## Crystals of space group I-4m2: volume per atom and formation energy

We look at the volume per atom and formation energy of 14 crystals of space group I-4m2. The numbers are calculated, not measured. The method is SevenNet-0, and the program is SevenNet.

```
crystal       volume per atom (Å³)  formation energy (eV/atom)
Sc3Si2N3O4                    9.69                      -2.101
ZrHfTi2O8                    12.57                      -3.187
TiSnO4                       13.07                      -2.312
LuAgSO                       17.38                      -1.526
ErAgSO                       17.80                      -1.542
LaAgSO                       20.09                      -1.561
Zn3Se2S                      22.46                      -0.745
Lu2VAsS8                     24.03                      -0.906
AlIn2P3                      24.35                      -0.351
Mg4SbI2N                     24.73                      -0.498
Y2MoGeS8                     25.27                      -0.946
ScGeSbSe4                    25.64                      -0.651
ScGeSbTe2Se2                 28.71                      -0.540
InGeSbTe4                    32.01                      -0.119
```

InGeSbTe4 has the largest volume per atom here, 32.01 Å³. Sc3Si2N3O4 has the smallest, 9.69 Å³. The formation energy and the volume per atom tend to go together. A higher formation energy mostly comes with a larger volume per atom. One exception is AlIn2P3 against ScGeSbSe4. AlIn2P3 has the higher formation energy (-0.351 eV/atom against -0.651 eV/atom). Yet its volume per atom is smaller: 24.35 Å³ against 25.64 Å³. Consider the 6 crystals that contain oxygen. Their volume per atom averages 15.10 Å³. For all other crystals, the average is 25.90 Å³.